**Computed band gaps of crystals of space group C2 that contain selenium**

The following table summarizes calculated band gaps for 6 crystals of space group C2 that contain selenium. The calculations employed PBE as implemented in the unnamed code. The mean atomic mass is fixed by the chemical formula and therefore does not depend on the calculations.

| crystal | band gap (eV) | mean atomic mass (u) |
|---|---|---|
| SeS | 1.4 | 55.52 |
| Se | 1.0 | 78.97 |
| ZnSe4 | 0.8 | 76.25 |
| Cd2HgSe3 | 0.7 | 110.39 |
| CdSe | 0.3 | 95.69 |
| PbSe | 0.0 | 143.09 |

The band gap ranges from 0.0 eV for PbSe to 1.4 eV for SeS. The data indicate an inverse tendency: where the mean atomic mass is higher, the band gap is mostly smaller. This tendency is not without exceptions. Although Se has the higher mean atomic mass (78.97 u against 76.25 u for ZnSe4), its band gap of 1.0 eV is larger than that of ZnSe4, 0.8 eV. With PBE, calculated band gaps typically fall below those obtained experimentally.